So what's in the table: 9 crystals of space group Fm-3m, with elastic constant C11, bulk modulus, band gap and Poisson's ratio for each, worked out using LDA in VASP 6.6.1.

| crystal | C11 (GPa) | bulk modulus (GPa) | band gap (eV) | Poisson's ratio |
|---|---|---|---|---|
| Sr2ZrSnO6 | 347 | 175.18 | 4.356 | 0.268 |
| BaSrHf2O6 | 391 | 187.65 | 3.591 | 0.249 |
| SrHf2PbO6 | 394 | 191.29 | 3.123 | 0.271 |
| Cs2TeCl6 | 29 | 19.29 | 2.306 | 0.285 |
| SrTi2SnO6 | 363 | 203.37 | 1.336 | 0.270 |
| AlRu3 | 287 | 281.46 | 0.000 | 0.440 |
| Ti3Al | 128 | 124.04 | 0.000 | 0.424 |
| Li3Mg | 23 | 21.02 | 0.000 | 0.348 |
| Li3Cd | 32 | 28.25 | 0.000 | 0.335 |

In most cases, a crystal with a higher elastic constant C11 also has a higher bulk modulus. It doesn't hold for BaSrHf2O6 compared with AlRu3. Its elastic constant C11 is higher (391 GPa against 287 GPa), yet its bulk modulus, at 187.65 GPa, is lower than that of AlRu3, at 281.46 GPa. Take the 4 crystals that contain oxygen: mean bulk modulus 189.37 GPa. The others: mean bulk modulus 94.81 GPa. Of all the crystals listed, AlRu3 comes out with the highest bulk modulus, 281.46 GPa, while Cs2TeCl6 has the lowest, 19.29 GPa.